Calculated values of longitudinal speed of sound, Poisson's ratio and elastic constant C12 for crystals with the antifluorite structure

Listed below are 7 crystals with the antifluorite structure. For each, the longitudinal speed of sound, Poisson's ratio and elastic constant C12 were obtained by calculation with PET-OMat-S in UPET 0.3.1.

| crystal | longitudinal speed of sound (km/s) | Poisson's ratio | C12 (GPa) |
|---|---|---|---|
| Al2Au | 3.3 | 0.480 | 78.36 |
| Ga2Pt | 3.4 | 0.401 | 81.92 |
| Ir2P | 4.9 | 0.369 | 131.80 |
| Mg2Ge | 5.7 | 0.207 | 24.51 |
| Al2Cu | 6.1 | 0.306 | 70.58 |
| Co2P | 7.2 | 0.281 | 110.39 |
| Mg2Si | 7.9 | 0.200 | 28.28 |

The highest Poisson's ratio in the table belongs to Al2Au, with 0.480, and the lowest to Mg2Si, with 0.200. Crystals with a higher longitudinal speed of sound tend to have a lower Poisson's ratio. Of Al2Cu and Mg2Ge, it is Al2Cu that has the higher longitudinal speed of sound (6.1 km/s, against 5.7 km/s for Mg2Ge). Its Poisson's ratio, however, is higher: 0.306 against 0.207.